Crystals of space group P4/nmm: formation energy, density and net spin moment per atom

The table lists the formation energy, density and net spin moment per atom of 12 crystals of space group P4/nmm, calculated with PBEsol in VASP. The mean atomic mass column is obtained from composition alone, not from the calculations.

```json
[
  {"crystal": "MnInNiCu", "formation energy (eV/atom)": 0.01, "density (g/cm³)": 8.859, "net moment per atom (μB)": 0.96, "mean atomic mass (u)": 73.00},
  {"crystal": "FeCo", "formation energy (eV/atom)": 0.05, "density (g/cm³)": 8.825, "net moment per atom (μB)": 1.98, "mean atomic mass (u)": 57.39},
  {"crystal": "MnFeAs", "formation energy (eV/atom)": -0.22, "density (g/cm³)": 8.034, "net moment per atom (μB)": 0.00, "mean atomic mass (u)": 61.90},
  {"crystal": "MnCrCoRh", "formation energy (eV/atom)": 0.10, "density (g/cm³)": 9.090, "net moment per atom (μB)": 1.74, "mean atomic mass (u)": 67.19},
  {"crystal": "CoAg", "formation energy (eV/atom)": 0.23, "density (g/cm³)": 10.191, "net moment per atom (μB)": 0.79, "mean atomic mass (u)": 83.40},
  {"crystal": "AlGaFe2Co4", "formation energy (eV/atom)": -0.30, "density (g/cm³)": 8.270, "net moment per atom (μB)": 1.24, "mean atomic mass (u)": 55.52},
  {"crystal": "NdFePO", "formation energy (eV/atom)": -2.01, "density (g/cm³)": 7.075, "net moment per atom (μB)": 0.71, "mean atomic mass (u)": 61.76},
  {"crystal": "MnAlGe", "formation energy (eV/atom)": -0.24, "density (g/cm³)": 5.947, "net moment per atom (μB)": 0.58, "mean atomic mass (u)": 51.52},
  {"crystal": "MgMnBi2", "formation energy (eV/atom)": 0.13, "density (g/cm³)": 8.698, "net moment per atom (μB)": 0.00, "mean atomic mass (u)": 124.30},
  {"crystal": "CrFe", "formation energy (eV/atom)": 0.08, "density (g/cm³)": 8.181, "net moment per atom (μB)": 0.94, "mean atomic mass (u)": 53.92},
  {"crystal": "LaCoSi", "formation energy (eV/atom)": -0.73, "density (g/cm³)": 6.545, "net moment per atom (μB)": 0.10, "mean atomic mass (u)": 75.31},
  {"crystal": "VNiPt", "formation energy (eV/atom)": 0.16, "density (g/cm³)": 11.666, "net moment per atom (μB)": 0.25, "mean atomic mass (u)": 101.57}
]
```

VNiPt has the highest density in the table (11.666 g/cm³), and MnAlGe has the lowest density (5.947 g/cm³). In most cases the density is higher where the formation energy is higher. MnFeAs deviates from this trend: its formation energy (-0.22 eV/atom) exceeds that of AlGaFe2Co4 (-0.30 eV/atom), yet its density (8.034 g/cm³) is lower than that of AlGaFe2Co4 (8.270 g/cm³).